Calculated values of band gaps for crystals that contain bromine

The table lists the band gaps of 12 crystals that contain bromine, calculated with RPBE in Quantum ESPRESSO. All structures used here were relaxed beforehand with PBEsol. Unlike the other columns, the mean atomic mass is derived from the formula rather than calculated.

```
crystal      structure  mean atomic mass (u)  band gap (eV)
In2BrN             R3m                 80.89          0.641
Cs2Ca2BrCl5       Cmmm                 60.31          5.388
K2Ca2BrCl5        Cmmm                 41.55          4.844
Rb4PBr           P-6m2                 75.46          0.244
Rb2Ca2BrCl5       Cmmm                 50.82          5.114
K3Mo2BrO7     P6_3/mmc                 38.55          3.165
KH2BrCl2O           Pc                 29.70          2.570
In2PBr          Pmn2_1                 85.13          0.965
Cs3LuBr3Cl3        R3m                 91.98          4.714
NaZnHBr2          Pmmm                 49.84          1.752
Cs2LiBiBr6       Fm-3m                 96.12          3.003
KH2Br3O             Pc                 42.40          2.469
```

The largest band gap in the set belongs to Cs2Ca2BrCl5, at 5.388 eV, while Rb4PBr has the smallest band gap, at 0.244 eV. The band gap and the mean atomic mass show no clear relation in this set.

Averaged over the 3 crystals that contain calcium, the band gap is 5.115 eV, against 2.169 eV for the other crystals. Going down the group (K2Ca2BrCl5 4.844 eV, Rb2Ca2BrCl5 5.114 eV, Cs2Ca2BrCl5 5.388 eV), the band gap increases at every step.